The table lists the minimum direct gap and formation energy of 16 crystals that contain selenium, which we calculate with rev-vdW-DF2 in VASP.

| crystal | minimum direct gap (eV) | formation energy (eV/atom) |
|---|---|---|
| Zr4Se5S3 (P3m1) | 0.87 | -1.50 |
| RbLiSe (P4/nmm) | 2.38 | -1.25 |
| WMo3Se2S6 (Imm2) | 1.13 | -0.92 |
| YGe2SbSe5 (P3m1) | 0.70 | -0.70 |
| WMo3Se8 (Imm2) | 1.17 | -0.65 |
| BePbSeS (P6_3mc) | 1.58 | -0.59 |
| W4Te2Se3S3 (P3m1) | 0.88 | -0.53 |
| SnPbSe2 (Pmn2_1) | 0.68 | -0.50 |
| Mo4Te4Se3S (Pm) | 0.96 | -0.48 |
| MoTeSe (Pm) | 0.84 | -0.45 |
| CaSe4S (Pmn2_1) | 0.44 | -0.43 |
| GeBi3SbSe7 (P3m1) | 0.16 | -0.34 |
| SnSe (wurtzite) | 0.68 | -0.31 |
| SnPSe3 (C2/m) | 0.49 | -0.20 |
| P8Se11O (P1) | 1.65 | -0.15 |
| P8Se11S (P1) | 1.64 | -0.05 |

We find no clear link between the minimum direct gap and the formation energy in this set. The minimum direct gap barely separates Zr4Se5S3 (0.87 eV) from W4Te2Se3S3 (0.88 eV), yet their formation energy differs clearly, at -1.50 eV/atom and -0.53 eV/atom. For the 3 crystals that contain phosphorus, the mean formation energy is -0.13 eV/atom, while the remaining crystals average -0.67 eV/atom.